This page collects the calculated work function and density of states near the Fermi level of 16 films that contain aluminium, obtained with PBEsol in GPAW. The geometries used here were relaxed with PBE beforehand.

```
crystal          crystal structure                     film  work function (eV)  DOS within 0.2 eV of the Fermi level (states/eV per atom)
Zr9AlCd2(111)                    –   8 Å, Cd at the surface                 4.1                                                       1.45
AlCo2Pt(110)                     –   8 Å, Pt at the surface                 5.0                                                       1.30
AlRu(110)                CsCl type                    6.4 Å                 4.8                                                       1.00
Ba4Al2BiSb(010)                  –  10 Å, Bi at the surface                 2.9                                                       0.91
TiAlMo2(001)                     –  10 Å, Al at the surface                 4.5                                                       0.83
Al2Pt(110)            antifluorite                    4.2 Å                 4.6                                                       0.80
TaAl(010)                     Cmmm                    6.3 Å                 4.1                                                       0.64
TaAl3(100)                  I4/mmm                    5.8 Å                 4.4                                                       0.61
AlGa2Co3(110)                    –  12 Å, Al at the surface                 4.9                                                       0.60
LiYAlSi2(100)                 Imm2                    6.0 Å                 3.9                                                       0.53
TiAl2(010)                    Cmmm                   12.1 Å                 4.3                                                       0.48
AlPd4Si3(100)                    –  11 Å, Al at the surface                 4.3                                                       0.47
AlRh(110)                        –   8 Å, Al at the surface                 4.9                                                       0.42
AlCo2Si2(0001)               P-3m1                    9.3 Å                 4.9                                                       0.27
AlIn2P3(10-10)               P-3m1                   13.2 Å                 4.6                                                       0.27
Al3Pd2(0001)                 P-3m1                   20.9 Å                 4.3                                                       0.24
```

Across these crystals, work function and density of states near the Fermi level do not follow each other in any clear way. Zr9AlCd2(111) has the highest density of states near the Fermi level in the table, 1.45 states/eV per atom, and Al3Pd2(0001) the lowest density of states near the Fermi level, 0.24 states/eV per atom.